The following table contains calculated values of the mean nearest-neighbour distance and minimum direct gap for 16 films with (10-10) faces that contain nitrogen. The calculations were carried out in Quantum ESPRESSO 7.5 with PBEsol.

```
crystal            crystal structure                     film  mean nearest-neighbour distance (Å)  minimum direct gap (eV)
AlGa5N6(10-10)                  P31m                    4.8 Å                                 1.86                     1.43
AlIn3N4(10-10)                     –  12 Å, Al at the surface                                 2.02                     0.47
Al4As3N(10-10)                     –   14 Å, N at the surface                                 2.25                     0.89
Sc2Al3GaN6(10-10)                  –   9 Å, Sc at the surface                                 1.92                     2.14
ScAlN2(10-10)                   R-3m                    4.4 Å                                 1.93                     0.17
InN(10-10)                         –  12 Å, In at the surface                                 2.10                     0.20
ZrCdN2(10-10)                   R-3m                    3.8 Å                                 2.14                     0.35
Sc2AlGa3N6(10-10)               P31m                   14.8 Å                                 1.93                     2.03
GaIn3N4(10-10)                     –  12 Å, Ga at the surface                                 2.03                     0.34
Sc2AlN3(10-10)                 P-3m1                   10.7 Å                                 2.02                     1.02
AlN(10-10)                  wurtzite                    8.1 Å                                 1.82                     2.65
Al5GaN6(10-10)                  P31m                    9.4 Å                                 1.85                     2.82
Sc2InN3(10-10)                 P-3m1                    8.4 Å                                 2.08                     0.32
ScIn3N4(10-10)                     –  12 Å, Sc at the surface                                 2.08                     0.71
BN(10-10)                   wurtzite                   11.0 Å                                 1.51                     4.60
Al3GaIn2N6(10-10)                  –   9 Å, In at the surface                                 1.93                     1.19
```

Of the crystals listed, BN(10-10) has the largest minimum direct gap, at 4.60 eV, and ScAlN2(10-10) the smallest, at 0.17 eV. As a rule, the crystals with the larger mean nearest-neighbour distance are those with the smaller minimum direct gap.

An exception is found in Al4As3N(10-10) and ScAlN2(10-10): Al4As3N(10-10) has the larger mean nearest-neighbour distance of the two (2.25 Å against 1.93 Å), yet its minimum direct gap is larger than that of ScAlN2(10-10) (0.89 eV against 0.17 eV). The mean minimum direct gap is 0.54 eV among the 6 crystals that contain indium and 1.81 eV among those that do not. Sc2Al3GaN6(10-10) and ScAlN2(10-10) have nearly the same mean nearest-neighbour distance (1.92 Å and 1.93 Å), but clearly different values of the minimum direct gap (2.14 eV and 0.17 eV).